Below are the effective hole mass and band gap of 8 crystals of space group R3m. We calculated them with PBEsol, using VASP.

```
crystal      hole mass (mₑ)  band gap (eV)
Cs2TeBr3Cl3             1.7          2.231
ZrSn2N4                 1.2          0.984
Sc2In2BN5               0.7          0.858
Mg5Te4S                 0.5          1.792
Cu2IBr                  0.4          0.574
Ga3InN4                 0.3          0.554
AgBiTe2                 0.2          0.340
Si5Ge9                  0.1          0.368
```

- Here band gap and effective hole mass mostly rise together. A larger band gap usually comes with a larger effective hole mass.
- Compare Mg5Te4S and ZrSn2N4. Mg5Te4S has the larger band gap, 1.792 eV against 0.984 eV. But its effective hole mass, 0.5 mₑ, is smaller than the 1.2 mₑ of ZrSn2N4.
- Of all the crystals here, Cs2TeBr3Cl3 has the largest effective hole mass: 1.7 mₑ. At the other end sits Si5Ge9, with 0.1 mₑ.